Point defects in crystals that contain oxygen: maximum atomic spin moment and maximum gap near the Fermi level

For 12 point defects in crystals that contain oxygen, the maximum atomic spin moment and maximum gap near the Fermi level given below were calculated with HSE03, using VASP. Before these calculations, the structures had been relaxed with PBE.

```
crystal    crystal structure                                                                  defect  max. spin moment of an atom (μB)  max. gap near the Fermi level (eV)
Mn3O4               I4_1/amd                                              Cd-doped, cell of 28 atoms                              4.52                                 1.8
Ti3MnO8               P6_3mc                                     Mn-on-Ti antisite, cell of 24 atoms                              3.10                                 2.8
TiO2                    Pbcn                                                                  25% Nb                              0.70                                 3.0
TiSiO4                  Cmmm                                            Ti vacancy, cell of 23 atoms                              0.65                                 1.9
LiTaO3                  Cmcm                                     Ta-on-Li antisite, cell of 30 atoms                              0.61                                 2.6
Mg5ZnO6                 C2/m                                               N-doped, cell of 24 atoms                              0.50                                 2.9
NaAlO2                  R-3m  Al vacancy, +1.2% biaxial strain in the (0001) plane, cell of 27 atoms                              0.40                                 4.6
SiGeO4                    Cc                                                                  25% Al                              0.29                                 4.8
Si2GeO6                   C2                                                                  25% Al                              0.24                                 4.9
Mg3ZnO4               P4/mmm      P-doped, +1.6% biaxial strain in the (001) plane, cell of 32 atoms                              0.24                                 1.6
WMoO6                   P4mm                                               V-doped, cell of 32 atoms                              0.11                                 0.6
Ba2TaBiO6                R-3                                            Ta vacancy, cell of 39 atoms                              0.09                                 1.5
```

The maximum gap near the Fermi level does not vary in any consistent way with the maximum atomic spin moment among these crystals. Si2GeO6 with 25% Al has the largest maximum gap near the Fermi level in the table, 4.9 eV. The smallest value, 0.6 eV, belongs to V-doped WMoO6.